## Films with (10-10) faces: calculated band gap and ionisation energy

Covered here: 12 films with (10-10) faces, each with its band gap and ionisation energy as calculated by LDA in CP2K 2026.2. Before the calculations, each structure was relaxed with PBEsol.

| crystal | crystal structure | film | band gap (eV) | ionisation energy (eV) |
|---|---|---|---|---|
| KTlCl2(10-10) | P-3m1 | 15.0 Å | 3.44 | 6.33 |
| MgO(10-10) | P6_3/mmc | 15.1 Å | 3.08 | 5.56 |
| AlAs(10-10) | wurtzite | 13.9 Å | 1.46 | 5.41 |
| Zn2SeS(10-10) | P6_3mc | 16.8 Å | 1.43 | 5.58 |
| AlInO3(10-10) | P6_3/mmc | 5.6 Å | 1.43 | 6.36 |
| GaAs(10-10) | wurtzite | 6.9 Å | 1.02 | 5.03 |
| ScGaN2(10-10) | R-3m | 3.6 Å | 0.94 | 4.79 |
| InAs(10-10) | wurtzite | 7.4 Å | 0.78 | 5.01 |
| In6PN5(10-10) | P31m | 5.5 Å | 0.70 | 5.47 |
| Pb3Te2Se(10-10) | P-3m1 | 15.5 Å | 0.48 | 4.75 |
| AlInCu2O4(10-10) | P-3m1 | 10.6 Å | 0.37 | 5.33 |
| GaSb(10-10) | wurtzite | 11.2 Å | 0.37 | 4.61 |

Crystals with a higher ionisation energy mostly have a larger band gap as well, though not without exceptions. For In6PN5(10-10) (ionisation energy 5.47 eV, band gap 0.70 eV) and GaAs(10-10) (ionisation energy 5.03 eV, band gap 1.02 eV), the tendency fails: the higher ionisation energy belongs to In6PN5(10-10), yet its band gap is smaller. The comparison of AlInCu2O4(10-10) with ScGaN2(10-10) runs against the tendency too: ionisation energy is 5.33 eV for AlInCu2O4(10-10) and 4.79 eV for ScGaN2(10-10), so AlInCu2O4(10-10) has the higher ionisation energy, but band gap is 0.37 eV for AlInCu2O4(10-10) and 0.94 eV for ScGaN2(10-10), which makes it smaller for AlInCu2O4(10-10).